Calculated band gaps for crystals of space group C2/m

For 10 crystals of space group C2/m, band gaps were computed using revPBE in Quantum ESPRESSO, and the results are collected below. Structures used here were first relaxed at the PBEsol level. Mean atomic mass follows from the chemical formula alone and is given for comparison.

<table>
<tr><th>crystal</th><th>band gap (eV)</th><th>mean atomic mass (u)</th></tr>
<tr><td>TaNbC2</td><td>0.000</td><td>74</td></tr>
<tr><td>LiAg7O4</td><td>0.569</td><td>69</td></tr>
<tr><td>Y2Si2O7</td><td>5.236</td><td>31</td></tr>
<tr><td>AgBiO2</td><td>1.233</td><td>87</td></tr>
<tr><td>Si3SnO8</td><td>3.441</td><td>28</td></tr>
<tr><td>WN</td><td>0.000</td><td>99</td></tr>
<tr><td>ScInO3</td><td>3.091</td><td>42</td></tr>
<tr><td>Si6GeSnO16</td><td>3.555</td><td>26</td></tr>
<tr><td>Ti5Cr2N7</td><td>0.000</td><td>32</td></tr>
<tr><td>KY2AgO4</td><td>2.226</td><td>49</td></tr>
</table>

A higher mean atomic mass tends to come with a smaller band gap in this set. AgBiO2 and Ti5Cr2N7 go against this: AgBiO2 has the higher mean atomic mass (87 u against 32 u), yet its band gap is larger, 1.233 eV against 0.000 eV. Mean band gap: 4.077 eV for the 3 crystals that contain silicon, 1.017 eV for all others.